The entries in the table are the surface energy and work function of 10 films with (110) faces, computed with r2SCAN in GPAW 26.7.0.

| crystal | crystal structure | film | surface energy (J/m²) | work function (eV) |
|---|---|---|---|---|
| TiRu(110) | CsCl type | 17.2 Å | 2.77 | 4.5 |
| Ta(110) | bcc | 11.6 Å | 2.54 | 4.8 |
| VWSi4(110) | C2/m | 11.7 Å | 2.32 | 5.0 |
| TiNbRu2(110) | Heusler | 6.6 Å | 2.31 | 4.5 |
| Al2RhIr(110) | P4/mmm | 6.3 Å | 2.07 | 4.9 |
| HfNbC2(110) | P4/mmm | 4.5 Å | 1.80 | 3.1 |
| TiVCN(110) | P4/mmm | 8.3 Å | 1.40 | 3.6 |
| Cs2PdPt2Se4(110) | Fmmm | 11.4 Å | 0.81 | 4.0 |
| SrCd(110) | CsCl type | 16.9 Å | 0.57 | 2.9 |
| LiIn(110) | CsCl type | 4.7 Å | 0.44 | 3.6 |

The work function ranges from 2.9 eV for SrCd(110) to 5.0 eV for VWSi4(110). The work function and the surface energy go roughly hand in hand: a larger work function usually comes with a higher surface energy. Al2RhIr(110) and TiRu(110) show that the rule can fail. The work function is larger for Al2RhIr(110) (4.9 eV) than for TiRu(110) (4.5 eV), whereas the surface energy is lower for Al2RhIr(110) (2.07 J/m²) than for TiRu(110) (2.77 J/m²).